# Table of band gap, entropy at 298 K and elastic constant C44 for crystals with the antifluorite structure

Here we look at 10 crystals with the antifluorite structure. Their band gap, entropy at 298 K and elastic constant C44 were calculated with PBEsol in Quantum ESPRESSO and are given in the table.

```
crystal  band gap (eV)  entropy at 298 K (J/(K·mol of atoms))  C44 (GPa)
Hg2Ge             0.00                                   59.5          1
K2Pt              1.43                                   49.5          7
Na2Se             1.99                                   37.2         15
Na2S              2.43                                   32.0         18
Li2Te             2.31                                   29.8         21
Li2Se             2.81                                   25.1         29
Li2S              3.21                                   19.7         34
Ir2P              0.00                                   30.3         53
Rh2P              0.00                                   25.7         55
Li2O              4.89                                   12.3         59
```

The series Li2O 4.89 eV, Li2S 3.21 eV, Li2Se 2.81 eV, Li2Te 2.31 eV swaps one element for the next one down its group, and each step lowers the band gap. On the whole, the entropy at 298 K goes down as the band gap goes up: where the band gap is larger, the entropy at 298 K tends to be lower.

The tendency does not hold everywhere. Compare Na2Se and Rh2P: the band gap is 1.99 eV for Na2Se and 0.00 eV for Rh2P, while the entropy at 298 K is 37.2 J/(K·mol of atoms) for Na2Se and 25.7 J/(K·mol of atoms) for Rh2P, so the entropy at 298 K of Na2Se is higher. If we split the table, the 4 crystals that contain lithium come to a mean band gap of 3.30 eV, compared with 0.97 eV for the others.